## Computed minimum direct gaps of crystals of space group R3 that contain oxygen

Let's look at 18 crystals of space group R3 that contain oxygen. We use VASP with MS2 to calculate their minimum direct gaps, and the table sums them up. We take the crystal structures as relaxed beforehand with PBEsol, and compute everything here on top of them. We work out the mean atomic mass from the formula, so it isn't a result of the calculations.

| crystal | minimum direct gap (eV) | mean atomic mass (u) |
|---|---|---|
| Li2TaNbO6 | 3.74 | 38 |
| Mg2TiGeO6 | 3.72 | 27 |
| Sc2AlGaO6 | 5.02 | 28 |
| Zn2GeSnO6 | 1.59 | 42 |
| In2CdGeO6 | 1.40 | 51 |
| Li2NbSbO6 | 3.49 | 32 |
| Li2NbBiO6 | 1.92 | 41 |
| Mg2ZrTiO6 | 4.26 | 28 |
| In2GeSnO6 | 1.67 | 52 |
| Mg2TiSiO6 | 3.93 | 22 |
| ScAlBi2O6 | 1.87 | 59 |
| Li2NbVO6 | 2.90 | 25 |
| Sc2AlBiO6 | 2.83 | 42 |
| ScAlGa2O6 | 4.39 | 31 |
| HfZn2SiO6 | 3.87 | 43 |
| Mg2HfTiO6 | 4.24 | 37 |
| Y2ScAlO6 | 5.00 | 35 |
| Cd2GeSnO6 | 1.09 | 51 |

If we scan the minimum direct gap column, Sc2AlGaO6 comes out on top and Cd2GeSnO6 ends up at the bottom. If we compare any two crystals, the one with the larger minimum direct gap most often has the lower mean atomic mass. Take Mg2HfTiO6 and Li2NbVO6. The minimum direct gap of Mg2HfTiO6 is larger, 4.24 eV against 2.90 eV, but its mean atomic mass, 37 u, is higher than that of Li2NbVO6, 25 u. Mg2TiSiO6 and HfZn2SiO6 have almost the same minimum direct gap, 3.93 eV and 3.87 eV, but their mean atomic mass differs clearly: 22 u against 43 u.